**Table of density of states near the Fermi level and mean nearest-neighbour distance for crystals of three elements**

Below you find the density of states near the Fermi level and mean nearest-neighbour distance for 17 crystals of three elements. The numbers are calculated values. We used r2SCAN in the unnamed code.

| crystal | structure | DOS within 0.2 eV of the Fermi level (states/eV per atom) | mean nearest-neighbour distance (Å) |
|---|---|---|---|
| TiHgPt2 | Heusler | 0.61 | 2.782 |
| Co2WMo | Cmmm | 0.55 | 2.616 |
| HfVSi4 | Amm2 | 0.53 | 2.501 |
| NbSiC2 | R3m | 0.44 | 1.960 |
| Sc2AlSi2 | P4/mbm | 0.30 | 2.546 |
| Ti3Ta3Al2 | R32 | 1.33 | 2.636 |
| In3Te2S | I4/mmm | 0.42 | 2.866 |
| GaIn3Te4 | Cmmm | 0.43 | 3.069 |
| Nb3Al2Mo3 | R32 | 0.93 | 2.602 |
| GaSb3N4 | P-43m | 0.42 | 2.110 |
| CuHgAs | P4/nmm | 0.32 | 2.474 |
| TiNbN2 | R-3m | 0.41 | 2.138 |
| NiCu4Sn | C2 | 0.38 | 2.561 |
| Ti2SeS | P-6m2 | 0.60 | 2.512 |
| NbMoGe4 | P4/mmm | 0.29 | 2.714 |
| NbV4N5 | R-3m | 0.76 | 2.069 |
| Ti2SiGe | Cmmm | 0.53 | 2.604 |

Of all crystals here, Ti3Ta3Al2 has the highest density of states near the Fermi level: 1.33 states/eV per atom. NbMoGe4 has the lowest density of states near the Fermi level: 0.29 states/eV per atom. In this table, the density of states near the Fermi level and the mean nearest-neighbour distance show no clear relation.